### Formation energy, volume per atom and density across crystals that contain tungsten

Below are 13 crystals that contain tungsten with their formation energy, volume per atom and density, calculated with r2SCAN using the unnamed plane-wave code. The mean atomic mass is set by the formula alone, not by the calculations.

| crystal | formation energy (eV/atom) | mean atomic mass (u) | volume per atom (Å³) | density (g/cm³) |
|---|---|---|---|---|
| CoPd2W2Si4 (P3m1) | 0.1723 | 84 | 15.102 | 9.185 |
| VW2SiGe5 (Cm) | -0.0079 | 90 | 14.567 | 10.258 |
| WS3 (P4/nmm) | -0.1673 | 70 | 30.235 | 3.845 |
| W3MoN4 (P-6m2) | -0.2321 | 88 | 10.164 | 14.366 |
| WMoN2 (Pmc2_1) | -0.4037 | 77 | 10.118 | 12.629 |
| HfW5N6 (P-31m) | -0.4670 | 98 | 10.303 | 15.872 |
| HfWCN (P31m) | -0.6748 | 97 | 11.177 | 14.424 |
| Ta2CrWN2 (P4mm) | -0.8317 | 104 | 11.699 | 14.803 |
| TiW2CN2 (Cm) | -0.8546 | 76 | 10.032 | 12.568 |
| BaWSe4 (I4_1/a) | -0.9915 | 106 | 32.737 | 5.386 |
| V2RuWO10 (Pmn2_1) | -1.9481 | 39 | 15.436 | 4.201 |
| TiV4RuW2O20 (Pm) | -2.2260 | 37 | 15.267 | 4.041 |
| Ba2CaWO6 (I4/m) | -3.0739 | 59 | 14.831 | 6.657 |

Ordering the crystals by rising volume per atom puts them roughly in order of falling density. Ta2CrWN2 and TiW2CN2 run the other way. The volume per atom of Ta2CrWN2, at 11.699 Å³, is larger than the 10.032 Å³ of TiW2CN2, yet the density of Ta2CrWN2 is higher, at 14.803 g/cm³ against 12.568 g/cm³. With a mean atomic mass of 104 u against 76 u, Ta2CrWN2 is denser than TiW2CN2. That is enough to make up for its larger volume per atom. Of all entries, BaWSe4 has the largest volume per atom (32.737 Å³) and TiW2CN2 the smallest volume per atom (10.032 Å³).